### Table of minimum direct gaps for crystals of space group P2_1/c

The following table gives minimum direct gaps for 10 crystals of space group P2_1/c, as calculated by VASP at the LAK level. Before the property calculations, each structure was relaxed with PBEsol. The mean atomic mass is not a calculated result. It follows from the chemical formula.

```
crystal    mean atomic mass (u)  minimum direct gap (eV)
LiCO2                        13                    3.970
KHSO4                        19                    6.036
LiCS2                        21                    0.533
RbHSO4                       26                    6.138
Ca2GeO4                      31                    4.718
CsHSO4                       33                    6.157
LiSe2C                       44                    1.246
La2MgTiO6                    45                    3.950
ZrHfO4                       56                    4.402
HfO2                         70                    4.851
```

The largest value of minimum direct gap belongs to CsHSO4 (6.157 eV), the smallest to LiCS2 (0.533 eV). Minimum direct gap and mean atomic mass show no clear relation in this table. Minimum direct gap is almost equal for LiCO2 (3.970 eV) and La2MgTiO6 (3.950 eV), whereas mean atomic mass is 13 u and 45 u respectively.